**Calculated formation energy, effective electron mass and volume per atom for crystals that contain sulfur**

The table lists formation energy, effective electron mass and volume per atom for 10 crystals that contain sulfur, calculated with PBE in Quantum ESPRESSO 7.5.

```
crystal            formation energy (eV/atom)  electron mass (mₑ)  volume per atom (Å³)
BaPb3S2O10 (Cm)                        -1.649               0.856                  17.3
Ti4SN4O (Cm)                           -1.553               1.015                  17.1
Mg2SeS (P3m1)                          -1.337               0.231                  25.0
Mg3Zn2CdS6 (P3m1)                      -1.076               0.199                  22.5
KLiSO (P3m1)                           -1.015               0.842                  21.1
Zn4CdS5 (R3m)                          -0.777               0.160                  21.3
AlAuS2 (P6_3/mmc)                      -0.727               0.307                  19.9
Cd6TeSeS4 (C222)                       -0.589               0.081                  28.3
Cd5HgSe3S3 (Pm)                        -0.544               0.048                  28.1
SnS2 (Fd-3m)                           -0.371               0.447                  24.4
```

- Among these crystals, Cd6TeSeS4 has the largest volume per atom, 28.3 Å³, and Ti4SN4O has the smallest, 17.1 Å³.
- There is a general tendency for a larger effective electron mass to go with a smaller volume per atom.
- The tendency does not hold for Mg2SeS and Zn4CdS5. Although the effective electron mass of Mg2SeS is larger (0.231 mₑ compared with 0.160 mₑ), its volume per atom of 25.0 Å³ is larger than the 21.3 Å³ of Zn4CdS5.
- The 3 crystals that contain selenium have a mean volume per atom of 27.1 Å³, compared with 20.5 Å³ for the others.

Whether every crystal considered here can be made is not something these calculations can establish, and some exist only on paper.